# Films with (110) faces: work function and maximum atomic spin moment

Listed: work function and maximum atomic spin moment of 9 films with (110) faces. All values were calculated with PBE in Quantum ESPRESSO.

| crystal | crystal structure | film | work function (eV) | max. spin moment of an atom (μB) |
|---|---|---|---|---|
| HfCoSi(110) | half-Heusler | 4.1 Å | 3.5 | 0.0 |
| Ti3SO5(110) | – | 10 Å, S at the surface | 5.9 | 0.2 |
| MgTiCu2(110) | P4/mmm | 6.6 Å | 4.0 | 0.6 |
| Hf3V3S4O8(110) | – | 7 Å, S at the surface | 6.0 | 1.3 |
| Hf3V3Se4O8(110) | – | 7 Å, Se at the surface | 5.4 | 1.4 |
| TiAlFe2(110) | – | 8 Å, Ti at the surface | 4.8 | 1.7 |
| Co2Ni5(110) | – | 9 Å, Co at the surface | 4.4 | 2.0 |
| Fe3Co2Ni(110) | P4/mmm | 8.1 Å | 4.8 | 3.0 |
| MnNi2Sn(110) | Heusler | 4.3 Å | 4.3 | 3.7 |

No tendency linking the maximum atomic spin moment to the work function can be made out from these values. MnNi2Sn(110) has the largest maximum atomic spin moment (3.7 μB) and HfCoSi(110) the smallest maximum atomic spin moment (0.0 μB).